We calculate the mean nearest-neighbour distance, band gap, ionisation energy and energy above the bulk of 9 sheets that contain oxygen with vdW-DF-C09, using SIESTA 5.4.2, and collect the results in the table below.

| crystal | form | mean nearest-neighbour distance (Å) | band gap (eV) | ionisation energy (eV) | energy above the bulk (J/m²) |
|---|---|---|---|---|---|
| MoO3 | single layer | 1.778 | 1.4 | 8.4 | 0.47 |
| ZnMoO4 | 2 layers | 1.847 | 2.6 | 7.8 | 0.55 |
| MoSnO5 | 2 layers | 1.886 | 2.1 | 8.1 | 0.71 |
| PtO2 | 2 layers | 2.039 | 1.5 | 7.2 | 0.65 |
| CrClO | single layer | 2.079 | 0.6 | 5.6 | 0.32 |
| MgPb3O4 | 2 layers | 2.147 | 2.4 | 4.3 | 0.42 |
| SnO | 2 layers | 2.258 | 1.0 | 4.4 | 0.62 |
| PbO | single layer | 2.348 | 2.6 | 4.4 | 0.44 |
| YIO | 2 layers | 2.603 | 3.4 | 6.3 | 0.34 |

Of all crystals listed, MoO3 shows the highest ionisation energy, at 8.4 eV, while MgPb3O4 shows the lowest, at 4.3 eV. Crystals with a larger mean nearest-neighbour distance tend to have a lower ionisation energy, although the trend is not strict.

The tendency does not hold for YIO and MgPb3O4. With a mean nearest-neighbour distance of 2.603 Å, YIO exceeds MgPb3O4 (2.147 Å) in this respect, but its ionisation energy of 6.3 eV is higher than that of MgPb3O4, which is 4.3 eV. Averaged over the 3 crystals that contain molybdenum, the ionisation energy is 8.1 eV, compared with 5.4 eV for the rest.